We report the distance to the site's neighbours and change in volume per atom of 10 point defects in crystals that contain molybdenum. All values were obtained from MACE-MPA-0 calculations performed with MACE.

```
crystal    crystal structure                      defect  mean distance to neighbours (Å)  change in volume (%)
MoSn3S8                 R-3m                    12.5% Br                             2.95                 6.795
ZrTiMoSi6                 P2   Y-doped, cell of 36 atoms                             2.80                 1.211
TiTaMo6               P4/mmm  Zr-doped, cell of 32 atoms                             2.79                 0.955
W3Mo                    Cmmm                    4.17% Zr                             2.78                 0.942
Mo3Te4                   R-3   V-doped, cell of 28 atoms                             2.75                -0.443
PtMo3                  Pm-3n  Ni-doped, cell of 32 atoms                             2.75                -0.873
AlMo3                  Pm-3n                    12.5% Mn                             2.74                -0.436
WMo3N4                 P-3m1                    8.33% Bi                             2.40                 3.820
NbMoCN                  P3m1   W-doped, cell of 36 atoms                             2.22                -0.569
TiMoC                  I-4m2                       25% N                             2.08                -1.870
```

The largest change in volume per atom in the table, 6.795 %, belongs to MoSn3S8 with 12.5% Br, and the smallest, -1.870 %, to TiMoC with 25% N. A larger change in volume per atom is, for the most part, accompanied by a larger distance to the site's neighbours. A counterexample is given by WMo3N4 with 8.33% Bi and W3Mo with 4.17% Zr. With a change in volume per atom of 3.820 %, WMo3N4 with 8.33% Bi exceeds W3Mo with 4.17% Zr (0.942 %) in this respect, but its distance to the site's neighbours, 2.40 Å, is smaller than the 2.78 Å found for W3Mo with 4.17% Zr.